Calculations with UPET 0.3.1 at the PET-OMat-S level yielded the maximum zone-centre phonon frequency without LO shift, minimum optical phonon frequency and volume per atom reported below for 7 crystals of space group Im-3m. The column of mean atomic masses is derived from the formulas and is not a result of the calculations.

| crystal | max. phonon at Γ, no LO shift (cm⁻¹) | min. optical phonon at Γ (cm⁻¹) | volume per atom (Å³) | mean atomic mass (u) |
|---|---|---|---|---|
| Mn7Co | 288 | 14 | 11.45 | 55.44 |
| AlNi4Ge3 | 276 | 12 | 12.66 | 59.96 |
| HfAl3Co4 | 346 | 137 | 12.70 | 61.90 |
| Ti5W3 | 233 | -70 | 16.27 | 98.86 |
| Ta4Al3Ru | 300 | -123 | 16.58 | 113.23 |
| Y3ScRh4 | 198 | 75 | 19.40 | 90.41 |
| NiHg4 | 191 | 22 | 23.74 | 172.21 |

- The volume per atom is largest for NiHg4 (23.74 Å³) and smallest for Mn7Co (11.45 Å³).
- The mean atomic mass and the volume per atom tend to increase together, so that crystals whose mean atomic mass is higher mostly show a larger volume per atom.
- For Ti5W3 and Y3ScRh4 the tendency does not hold. With 98.86 u, the mean atomic mass of Ti5W3 is higher than the 90.41 u of Y3ScRh4, yet its volume per atom, 16.27 Å³, is smaller than 19.40 Å³.
- For the 3 crystals that contain aluminium, the mean volume per atom amounts to 13.98 Å³, whereas the other crystals have a mean of 17.71 Å³.

In the phonon frequencies listed in this table, negative values denote imaginary frequencies, which indicate that the structure is not stable in this form.